# Computed maximum gap near the Fermi level, distance to the site's neighbours and change in volume per atom for a set of gallium-doped crystals

Using tblite 0.8.0 with GFN1-xTB, we calculated the maximum gap near the Fermi level, distance to the site's neighbours and change in volume per atom of 11 gallium-doped crystals. The table summarizes the values.

| crystal | crystal structure | defect | max. gap near the Fermi level (eV) | mean distance to neighbours (Å) | change in volume (%) |
|---|---|---|---|---|---|
| SiC | wurtzite | Ga-doped, −0.75% biaxial strain in the (0001) plane, cell of 36 atoms | 2.208 | 2.0536 | 0.663 |
| Si5Ge3 | Cm | Ga-doped, cell of 32 atoms | 0.233 | 2.5233 | 0.658 |
| SiN2 | Pa-3 | Ga-doped, cell of 24 atoms | 5.184 | 2.0561 | 2.659 |
| BP | zinc blende | Ga-doped, cell of 54 atoms | 1.901 | 2.2349 | 3.137 |
| BN | wurtzite | Ga-doped, cell of 72 atoms | 8.899 | 1.8002 | 2.593 |
| Si2GeN4 | Cc | Ga-doped, cell of 28 atoms | 3.473 | 1.9655 | 0.997 |
| BAs | zinc blende | Ga-doped, cell of 32 atoms | 0.974 | 2.2946 | 4.629 |
| SiGe2 | P3m1 | Ga-doped, +4.5% biaxial strain in the (0001) plane, cell of 24 atoms | 0.205 | 2.5605 | 0.810 |
| TiO2 | P4_2/mnm | Ga-doped, +1.2% biaxial strain in the (001) plane, cell of 24 atoms | 1.734 | 2.0052 | 0.609 |
| Si4Ge5Sn | Cm | Ga-doped, cell of 30 atoms | 0.297 | 2.5380 | 0.750 |
| SiGe | P3m1 | Ga-doped, cell of 32 atoms | 0.296 | 2.5238 | 0.824 |

At the upper end of the maximum gap near the Fermi level values is Ga-doped BN, with 8.899 eV. At the lower end is Ga-doped SiGe2, with 0.205 eV. In most cases, a larger distance to the site's neighbours goes together with a smaller maximum gap near the Fermi level. Compare Ga-doped SiN2 and Ga-doped TiO2: the distance to the site's neighbours is larger for Ga-doped SiN2 (2.0561 Å as opposed to 2.0052 Å), yet the maximum gap near the Fermi level of Ga-doped SiN2 is larger, at 5.184 eV against 1.734 eV. Averaged over the 3 crystals that contain nitrogen, the maximum gap near the Fermi level is 5.852 eV, compared with 0.981 eV for the rest.